Using the unnamed code, the densities of 11 crystals of two elements were calculated with PBE. The results are set out in the table below. The column for mean atomic mass is included for comparison. It is fixed by the formula rather than obtained from the calculations.

```
crystal           mean atomic mass (u)  density (g/cm³)
CsBe (CsCl type)                 70.96              2.8
AlRu2 (rutile)                   76.37              7.5
ZnSe3 (Pmmn)                     75.57              3.8
Ag3Sb2 (P6/mmm)                 113.43              7.3
Fe5Pt (P3m1)                     79.05             10.8
MoH3 (P-6m2)                     24.74              5.9
EuOs (CsCl type)                171.09             13.8
TaH5 (P-62m)                     31.00              9.0
NaF (Cm)                         20.99              2.5
TiTa4 (P6/mmm)                  154.33              8.9
WBi (P2_13)                     196.41             15.5
```

The density ranges from 2.5 g/cm³ for NaF to 15.5 g/cm³ for WBi. There is a tendency for density and mean atomic mass to go together: a higher density generally comes with a higher mean atomic mass. Compare TaH5 with Ag3Sb2. The density of TaH5 is 9.0 g/cm³, that of Ag3Sb2 7.3 g/cm³, and yet the mean atomic mass of TaH5 (31.00 u) is lower than that of Ag3Sb2 (113.43 u). Although the atoms of Ag3Sb2 are heavier on average than those of TaH5, Ag3Sb2 has the lower density. The reason is its larger volume per atom, 25.9 Å³ compared with 5.7 Å³, since density equals mean atomic mass over volume per atom. With a density of 9.0 g/cm³, TaH5 is very close to TiTa4, at 8.9 g/cm³. The mean atomic mass is another matter: 31.00 u for TaH5, 154.33 u for TiTa4.